Crystals that contain vanadium: density and volume per atom

Here are calculated density and volume per atom for 18 crystals that contain vanadium. The calculations were done with PBE in VASP 6.6.1. The mean atomic mass is not a calculated result. It follows from the formula.

```
crystal    structure  mean atomic mass (u)  density (g/cm³)  volume per atom (Å³)
V2Be        P6_3/mmc                    37              5.0                  12.3
V3S            I-42m                    46              6.1                  12.7
VAl2N3         P-3m1                    24              4.8                   8.5
NbVTe4          Cmmm                   109              6.8                  26.7
VCd          WC type                    82              7.9                  17.2
SrV3      Cu3Au type                    60              5.3                  18.7
NbVS3           P4mm                    48              3.1                  25.8
VIr3      Cu3Au type                   157             18.5                  14.1
V3Al13            P1                    31              3.4                  15.6
VSi      zinc blende                    40              3.1                  21.1
VS3            Pm-3n                    37              4.2                  14.4
V3NiPb         Pm-3m                    84              6.0                  23.2
V3Al13           R32                    31              3.4                  15.6
V3Br          I4/mmm                    58              6.7                  14.4
V3Si2          P-3m1                    42              4.7                  14.9
VBe3           Fm-3m                    19              3.4                   9.4
VAl4N5          C2/m                    23              4.5                   8.5
V2SiS3          P4mm                    38              3.8                  16.3
```

As a rule, the higher the density, the higher the mean atomic mass, although the trend is not strict. One case against the trend: for VAl2N3 the density is 4.8 g/cm³ and the mean atomic mass is 24 u, for NbVS3 the density is 3.1 g/cm³ and the mean atomic mass is 48 u. The higher density here comes with the lower mean atomic mass. I would have expected NbVS3 to be denser than VAl2N3, given its heavier atoms. Its volume per atom is larger, though (25.8 Å³ against 8.5 Å³), and with density equal to mean atomic mass over volume per atom, that explains the result.